Effective electron mass, band gap, mean nearest-neighbour distance and effective hole mass computed for crystals that contain caesium

Here are 6 crystals that contain caesium. For each I give the effective electron mass, band gap, mean nearest-neighbour distance and effective hole mass as I calculated them at the rev-vdW-DF2 level with CP2K.

```
crystal,structure,electron mass (mₑ),band gap (eV),mean nearest-neighbour distance (Å),hole mass (mₑ)
Cs2PdPt2Se4,Fmmm,0.823,0.65,2.772,0.8
CsRbYTlCl6,F-43m,0.699,3.96,2.934,0.6
Cs2AlGaS4,C2,0.363,3.02,2.617,2.1
CsRbTlBiCl6,F-43m,0.287,1.87,3.017,0.2
Cs4HgP2,R-3m,0.282,0.60,3.107,1.1
CsRbTlSbCl6,F-43m,0.254,1.35,2.970,0.1
```

There is a loose tendency for crystals with a larger mean nearest-neighbour distance to have a smaller effective electron mass. Compare Cs2PdPt2Se4 with Cs2AlGaS4. The mean nearest-neighbour distance of Cs2PdPt2Se4 is 2.772 Å, that of Cs2AlGaS4 2.617 Å, but the effective electron mass of Cs2PdPt2Se4, 0.823 mₑ, is larger than that of Cs2AlGaS4, 0.363 mₑ.

Calculations of this kind do not tell us whether all of these crystals can actually be made, and some of them exist only on paper.